Survey of net spin moment per atom and density of states near the Fermi level in crystals that contain nickel

The table lists the net spin moment per atom and density of states near the Fermi level of 17 crystals that contain nickel, calculated with LDA (VWN) in FLEUR. The crystal structures were relaxed beforehand with PBEsol. Unlike the other columns, the mean atomic mass requires no calculation, only the formula.

| crystal | mean atomic mass (u) | net moment per atom (μB) | DOS within 0.2 eV of the Fermi level (states/eV per atom) |
|---|---|---|---|
| Fe2Co2Ni3Pd (Pmm2) | 64 | 1.369 | 0.792 |
| Co3NiCu3Ag (P-6m2) | 67 | 0.643 | 0.872 |
| Fe2Ni3Pt3 (P-4m2) | 109 | 1.130 | 0.964 |
| Co3Ni2 (C2/m) | 59 | 1.213 | 1.008 |
| InCo3NiCu3 (P-6m2) | 68 | 0.576 | 1.059 |
| MnFe2Ni5 (Cmmm) | 58 | 1.310 | 1.067 |
| Fe2CoNi (P2/m) | 57 | 1.826 | 1.091 |
| FeCo2Ni4Pt (P-4m2) | 75 | 1.088 | 1.111 |
| MnFeCo2Ni4 (P-4m2) | 58 | 1.272 | 1.120 |
| FeCo2Ni4Pd (P-4m2) | 64 | 1.092 | 1.137 |
| Fe3Ni2 (Fmmm) | 57 | 1.567 | 1.155 |
| CoNiPd (P-3m1) | 75 | 0.886 | 1.265 |
| MnCo2Ni4Pd (P-4m2) | 64 | 1.056 | 1.481 |
| NiPd (R-3m) | 83 | 0.485 | 1.668 |
| Co2Ni3PdRu2 (Pmm2) | 75 | 0.485 | 1.693 |
| CoNi4Pd5 (P-6m2) | 83 | 0.611 | 1.710 |
| Ni2Pd (CdI2 type) | 75 | 0.522 | 1.731 |

Crystals with a larger net spin moment per atom tend to have a lower mean atomic mass. Compare Fe2Ni3Pt3 and InCo3NiCu3. The net spin moment per atom is larger for Fe2Ni3Pt3 (1.130 μB) than for InCo3NiCu3 (0.576 μB), while the mean atomic mass is higher for Fe2Ni3Pt3 (109 u) than for InCo3NiCu3 (68 u). The 8 crystals that contain iron have a mean net spin moment per atom of 1.332 μB, against 0.720 μB for the others.